# Computed maximum atomic spin moment and maximum gap near the Fermi level of point defects in crystals that contain gallium

The table lists maximum atomic spin moment and maximum gap near the Fermi level for 11 point defects in crystals that contain gallium. I calculated all values with PBEsol in Quantum ESPRESSO 7.5.

| crystal | crystal structure | defect | max. spin moment of an atom (μB) | max. gap near the Fermi level (eV) |
|---|---|---|---|---|
| GaBO3 | R-3c | Cd-doped, cell of 40 atoms | 0.077 | 3.857 |
| Al5GaN6 | P31m | 16.7% C | 0.337 | 3.272 |
| GaAlN2 | Pmc2_1 | Hg-doped, cell of 32 atoms | 0.167 | 2.223 |
| GaAl3N4 | P-42m | Pb-doped, −3% biaxial strain in the (001) plane, cell of 32 atoms | 0.137 | 1.952 |
| ScAl2Ga3N6 | Cm | 8.33% C | 0.414 | 1.768 |
| GaCuW2O8 | P2 | W vacancy (6-fold site), cell of 23 atoms | 0.403 | 1.728 |
| GaN | zinc blende | Ga vacancy, cell of 31 atoms | 0.449 | 1.276 |
| CrGaO3 | R3c | Cr vacancy, cell of 39 atoms | 2.183 | 1.114 |
| Al3Ga2P5 | Cm | P vacancy (site 4 of 5), cell of 29 atoms | 0.103 | 1.027 |
| Ga5InN6 | R3 | Ga vacancy (site 2 of 3), cell of 23 atoms | 0.538 | 0.613 |
| AlGa4InP6 | Cm | Ga-on-P antisite (site 2 of 6), cell of 24 atoms | 0.008 | 0.362 |

The maximum gap near the Fermi level and the maximum atomic spin moment show no clear connection here. Crystals that contain oxygen (3 of them) show a mean maximum atomic spin moment of 0.888 μB. The others show 0.269 μB. Of all entries, the Cr vacancy in CrGaO3 has the largest maximum atomic spin moment (2.183 μB) and the Ga-on-P antisite in AlGa4InP6 the smallest (0.008 μB).